The minimum direct gap, formation energy and density of crystals of space group R-3

The table below gives the minimum direct gap, formation energy and density of 10 crystals of space group R-3. All values come from PBE calculations carried out in VASP.

| crystal | minimum direct gap (eV) | formation energy (eV/atom) | density (g/cm³) |
|---|---|---|---|
| LuAl3O6 | 4.74 | −3.08 | 5.900 |
| Ba2TaSbO6 | 1.88 | −2.52 | 7.088 |
| CaZrO3 | 4.82 | −3.32 | 4.263 |
| LuGaO3 | 3.87 | −2.69 | 8.248 |
| ZnHgC2O6 | 2.38 | −1.19 | 5.685 |
| NaTaO3 | 4.68 | −2.65 | 6.263 |
| Na2PtO6 | 1.27 | −0.62 | 5.253 |
| Ba2TaSbS6 | 0.69 | −1.21 | 4.937 |
| MgCdC2O6 | 4.34 | −1.73 | 3.967 |
| MoSnH2O6 | 1.92 | −1.27 | 5.698 |

For the formation energy, Na2PtO6 marks the upper end of the table at −0.62 eV/atom, and CaZrO3 marks the lower end at −3.32 eV/atom. As a rule, though not without exception, the crystals with the higher formation energy show the smaller minimum direct gap. Compare ZnHgC2O6 with Ba2TaSbO6. The formation energy of ZnHgC2O6 is higher (−1.19 eV/atom against −2.52 eV/atom), while its minimum direct gap is larger (2.38 eV against 1.88 eV).